Table of density of states near the Fermi level and work function: films with (100) faces

The table gives density of states near the Fermi level and work function for 17 films with (100) faces, calculated with PBEsol in CP2K. Relaxation of the structures was done first, with r2SCAN.

```
crystal         crystal structure    film  DOS within 0.2 eV of the Fermi level (states/eV per atom)  work function (eV)
BaMgAgGe2(100)              I-4m2   9.0 Å                                                       0.43               3.462
LaScGe(100)                I4/mmm   8.6 Å                                                       1.49               2.870
Nb5W2(100)                 I4/mmm   8.0 Å                                                       0.99               3.981
LaRhGe3(100)                 I4mm   8.8 Å                                                       0.50               4.071
LaPd2Ge2(100)              I4/mmm   8.7 Å                                                       0.63               3.870
La2Sb(100)                 I4/mmm   9.1 Å                                                       1.26               2.826
GaNiPdAs(100)              Pmn2_1   3.5 Å                                                       0.45               4.437
NiPdGe2(100)               Pmn2_1   3.5 Å                                                       0.68               4.814
TiRuO4(100)               P-42_1m   9.3 Å                                                       0.66               6.290
MgPd2Pt5(100)              I4/mmm   9.7 Å                                                       1.19               5.355
TaMoO4(100)                  Cmmm   6.9 Å                                                       0.66               4.388
Hf2Al3(100)                  Fdd2   4.7 Å                                                       0.79               4.625
Hf2TaSi2(100)              P4/mbm  16.9 Å                                                       0.64               4.120
Cd(100)                    I4/mmm  13.4 Å                                                       0.33               3.900
NiIrSi2(100)               Pmn2_1   5.2 Å                                                       0.44               4.977
SrCu2As2(100)              I4/mmm   8.3 Å                                                       0.29               3.507
Ta3WN4(100)                  Imm2   7.3 Å                                                       0.51               4.699
```

The density of states near the Fermi level and the work function appear unrelated across this table. The 4 crystals that contain lanthanum have a mean density of states near the Fermi level of 0.97 states/eV per atom. The others average 0.62 states/eV per atom. The lowest density of states near the Fermi level is that of SrCu2As2(100), 0.29 states/eV per atom. The highest is that of LaScGe(100), 1.49 states/eV per atom.